I used UPET 0.3.1 with PET-MAD-S 1.6 to calculate the minimum optical phonon frequency, maximum zone-centre phonon frequency without LO shift and mean nearest-neighbour distance of the 14 crystals of two elements in this table.

```
crystal             min. optical phonon at Γ (cm⁻¹)  max. phonon at Γ, no LO shift (cm⁻¹)  mean nearest-neighbour distance (Å)
Nb3Mo4 (C2/m)                                 91.12                                211.03                               2.7529
Ti7Ir (Pm-3)                                 104.71                                313.67                               2.5435
Ru2W (cubic Laves)                          -130.17                                329.84                               2.6411
SnS (Pnma)                                    33.62                                278.36                               2.6408
GePb2 (fluorite)                              59.56                                 91.27                               3.1037
Ti2W5 (Fmmm)                                  35.41                                221.23                               2.7368
Zn2C (Pnnm)                                   83.09                                598.47                               2.0328
TiMo3 (Immm)                                 177.77                                283.38                               2.7043
TaW2 (Fmmm)                                  104.20                                166.80                               2.7434
Mg3P2 (P-3m1)                                162.43                                345.57                               2.5837
SiO2 (P6_422)                                -78.48                               1152.79                               1.6090
PtMo (Pmma)                                   91.20                                215.79                               2.7289
NbIr3 (Cu3Au type)                           126.29                                174.55                               2.7581
TiW (Cmmm)                                   141.66                                226.32                               2.7246
```

Sorting by mean nearest-neighbour distance roughly reverses the order by maximum zone-centre phonon frequency without LO shift, since larger mean nearest-neighbour distances tend to come with lower maximum zone-centre phonon frequencies without LO shift. An exception is Nb3Mo4: its mean nearest-neighbour distance is larger than that of TaW2 (2.7529 Å against 2.7434 Å), yet its maximum zone-centre phonon frequency without LO shift is higher (211.03 cm⁻¹ against 166.80 cm⁻¹). I get the largest mean nearest-neighbour distance for GePb2, at 3.1037 Å, and the smallest mean nearest-neighbour distance for SiO2, at 1.6090 Å. I list imaginary phonon frequencies as negative numbers here. Wherever one appears, the structure is not stable as it stands.